### Table of minimum direct gap, minimum optical phonon frequency, density and maximum zone-centre phonon frequency without LO shift for crystals that contain iodine

This table holds 6 crystals that contain iodine. For each one it gives the minimum direct gap, minimum optical phonon frequency, density and maximum zone-centre phonon frequency without LO shift, as calculated with optB88-vdW in CP2K.

| crystal | minimum direct gap (eV) | min. optical phonon at Γ (cm⁻¹) | density (g/cm³) | max. phonon at Γ, no LO shift (cm⁻¹) |
|---|---|---|---|---|
| La2I3Cl3 (Amm2) | 1.921 | 54 | 4.871 | 212.6 |
| CsRbIBr (P4/mmm) | 3.736 | 32 | 3.521 | 94.0 |
| CsRbICl (P4mm) | 4.064 | 17 | 3.331 | 98.2 |
| Ge3I4Br2 (P-3m1) | 1.103 | −27 | 4.635 | 188.2 |
| ScPbAsI2 (P-6m2) | 0.896 | −93 | 4.622 | 289.2 |
| CsGeI2Br (Pmmm) | 1.946 | −102 | 4.470 | 132.5 |

The density ranges from 3.331 g/cm³ for CsRbICl to 4.871 g/cm³ for La2I3Cl3. As a rule, the minimum direct gap is smaller where the density is higher. The rule does not always hold. Compare La2I3Cl3 and ScPbAsI2: density 4.871 g/cm³ and 4.622 g/cm³, minimum direct gap 1.921 eV and 0.896 eV. Here the crystal with the higher density has the larger minimum direct gap, against the trend. Read negative entries as imaginary frequencies. Where one appears, the structure is not stable in this form.